Data for sheets that contain selenium: calculated mean nearest-neighbour distance and energy above the bulk

This table collects calculated mean nearest-neighbour distance and energy above the bulk for 13 sheets that contain selenium. The method throughout is PBE+D3(BJ), and the program is GPAW 26.7.0.

| crystal | form | mean nearest-neighbour distance (Å) | energy above the bulk (J/m²) |
|---|---|---|---|
| LiSbSe2 | single layer | 2.668 | 0.576 |
| GeSnBi4Se8 | single layer | 2.825 | 0.439 |
| GeSnSb4Se8 | single layer | 2.771 | 0.439 |
| Zr2Sn2Se3S5 | 2 layers | 2.560 | 0.401 |
| Ga4Te2SeS | single layer | 2.482 | 0.302 |
| SiSeS | 4 layers | 2.374 | 0.403 |
| HfSnSeS3 | single layer | 2.574 | 0.345 |
| Pt3Te3Se2S | single layer | 2.585 | 0.864 |
| W2MoSe2S4 | 2 layers | 2.431 | 0.574 |
| TiSe2 | 4 layers | 2.543 | 0.614 |
| ZrHf2Se3S3 | 2 layers | 2.584 | 0.431 |
| HgSiSeC | 2 layers | 2.072 | 0.443 |
| In4Se3S | single layer | 2.610 | 0.297 |

Among these crystals the mean nearest-neighbour distance is largest for GeSnBi4Se8 and smallest for HgSiSeC, with values of 2.825 Å and 2.072 Å. Sorting the table by the energy above the bulk leaves the mean nearest-neighbour distance without any clear pattern.